**Computed effective electron mass, effective hole mass and band gap in crystals of space group Pnma**

Here are the effective electron mass, effective hole mass and band gap I got for 8 crystals of space group Pnma. All values were calculated in VASP 6.6.1 with LDA. The crystal structures had been relaxed with r2SCAN+D3(BJ) before these calculations.

```
crystal,electron mass (mₑ),hole mass (mₑ),band gap (eV)
H9C14I,1.965,3.45,2.485
Se2C,1.233,1.10,1.932
Te2C,0.820,0.60,0.679
CO2,0.791,3.62,6.392
BiSCl,0.710,0.78,1.694
BiIO,0.454,0.74,1.864
BiSI,0.304,1.33,1.641
BiSeI,0.261,0.91,1.387
```

CO2 had the largest band gap in the table (6.392 eV), and Te2C had the smallest band gap (0.679 eV). There was a general tendency for a larger band gap to go with a larger effective hole mass. This did not hold for BiIO compared with BiSI. With a larger band gap of 1.864 eV against 1.641 eV, BiIO still had a smaller effective hole mass, 0.74 mₑ against 1.33 mₑ.